The following table collects mean nearest-neighbour distance and band gap for 9 crystals that contain nitrogen. These are calculated values, obtained with r2SCAN+rVV10 using the unnamed code.

```
crystal,structure,mean nearest-neighbour distance (Å),band gap (eV)
HfNbV2N4,P3m1,2.12,0.00
Al2Ga3InN6,P31m,1.93,2.57
Ti2Nb2CN3,P4mm,2.12,0.00
In2PN,Pmc2_1,2.27,0.00
CdCN2,R-3m,1.51,2.75
AlN,P-6m2,1.81,2.41
GaN,wurtzite,1.94,2.36
MgZn2Si3N6,Cm,1.77,1.47
NbCrW2N4,P3m1,2.13,0.00
```

Crystals with a larger mean nearest-neighbour distance tend to have a smaller band gap. The tendency is not without exceptions. Compare Al2Ga3InN6 with MgZn2Si3N6: the mean nearest-neighbour distance of Al2Ga3InN6, 1.93 Å, is larger than the 1.77 Å of MgZn2Si3N6, and yet the band gap of Al2Ga3InN6, 2.57 eV, is larger than that of MgZn2Si3N6, 1.47 eV. The mean nearest-neighbour distance ranges from 1.51 Å for CdCN2 to 2.27 Å for In2PN.